## Calculated density of states near the Fermi level and work function for films with (100) faces that contain silicon

I calculated the density of states near the Fermi level and work function of 8 films with (100) faces that contain silicon with PBEsol in GPAW, and the table below lists the results.

```
crystal          crystal structure                    film  DOS within 0.2 eV of the Fermi level (states/eV per atom)  work function (eV)
HfNiSiGe(100)               Pmn2_1                   5.8 Å                                                      0.591                 4.3
Pd2SiGe(100)                Pmn2_1                   5.2 Å                                                      0.395                 4.6
MoSi2(100)                  I4/mmm                   4.8 Å                                                      0.853                 4.8
ZrTiSiGe(100)               P2_1/m                   9.7 Å                                                      0.864                 4.0
CoNiSi(100)                   Pnma                   9.8 Å                                                      0.953                 4.5
TiSiGe(100)                   C2/m                  13.7 Å                                                      0.357                 4.3
ZrPtSi2(100)                Pmn2_1                   4.1 Å                                                      0.479                 4.5
Na2MgAlSi2(100)                  –  8 Å, Mg at the surface                                                      0.538                 3.7
```

In this set the work function does not follow the density of states near the Fermi level in any clear way. In this set the work function is smallest for Na2MgAlSi2(100) (3.7 eV) and largest for MoSi2(100) (4.8 eV).